# Band gap, maximum zone-centre phonon frequency without LO shift and lattice parameter a for a set of crystals of space group P4mm that contain chlorine

For 7 crystals of space group P4mm that contain chlorine, the table gives band gap, maximum zone-centre phonon frequency without LO shift and lattice parameter a. The values come from PBEsol calculations that I run in VASP. The mean atomic mass is taken from the formula, not from the calculations.

```
crystal    mean atomic mass (u)  band gap (eV)  max. phonon at Γ, no LO shift (cm⁻¹)  a (Å)
Sr2H2BrCl                  48.8            3.7                                 933.1  4.112
NaInBrCl                   63.3            2.0                                 155.8  3.651
KInBrCl                    67.3            2.4                                 137.8  3.817
InTlBrCl                  108.6            1.2                                 137.2  3.825
CsInBrCl                   90.8            2.5                                 133.0  3.982
RbInBrCl                   78.9            2.4                                 132.7  3.893
CsTlICl                   124.9            2.5                                 125.0  4.837
```

CsTlICl has the largest lattice parameter a in the table, 4.837 Å, and NaInBrCl the smallest, 3.651 Å. I see a tendency for the lattice parameter a to be larger in crystals whose band gap is larger. Sr2H2BrCl and CsTlICl go against this: Sr2H2BrCl has the larger band gap (3.7 eV against 2.5 eV), yet its lattice parameter a is smaller, 4.112 Å against 4.837 Å. Take NaInBrCl 3.651 Å, KInBrCl 3.817 Å, RbInBrCl 3.893 Å, CsInBrCl 3.982 Å: one element moves down its group, and each step raises the lattice parameter a.